Calculated maximum shift of a host atom and outward shift of the neighbours of point defects in crystals that contain tungsten

The following table holds the maximum shift of a host atom and outward shift of the neighbours of 10 point defects in crystals that contain tungsten. The values come from calculations in UPET with PET-OMat-S.

| crystal | crystal structure | defect | max. shift of a host atom (Å) | mean outward shift of neighbours (Å) |
|---|---|---|---|---|
| MgZnW2O8 | P2 | W vacancy (site 2 of 2), cell of 23 atoms | 1.71 | −0.20 |
| WSiC2 | P3m1 | C-on-W antisite (site 2 of 2), cell of 32 atoms | 0.64 | −0.43 |
| WO3 | P4/nmm | O vacancy (next to 2 W), −0.8% biaxial strain in the (001) plane, cell of 31 atoms | 0.28 | 0.00 |
| UWB4 | Cmmm | B vacancy (site 1 of 3), cell of 23 atoms | 0.19 | 0.11 |
| ReWO6 | P4/mmm | O vacancy (next to 2 W), cell of 31 atoms | 0.14 | 0.04 |
| Ba2ZnWO6 | Fm-3m | Zn vacancy, cell of 39 atoms | 0.08 | 0.05 |
| IrRuW2O8 | Cmm2 | Ru-on-W antisite (site 2 of 2), cell of 24 atoms | 0.06 | 0.02 |
| HfTiW4 | F-43m | W-on-Hf antisite, cell of 24 atoms | 0.03 | −0.02 |
| Ti3WC4 | R-3m | W-on-Ti antisite (site 2 of 2), cell of 32 atoms | 0.02 | −0.01 |
| WMoTe4 | – | Mo-on-W antisite, sheet, cell of 36 atoms | 0.01 | 0.00 |

The outward shift of the neighbours ranges from −0.43 Å for the C-on-W antisite in WSiC2 to 0.11 Å for the B vacancy in UWB4. Within this table, knowing the maximum shift of a host atom of a crystal does not indicate its outward shift of the neighbours.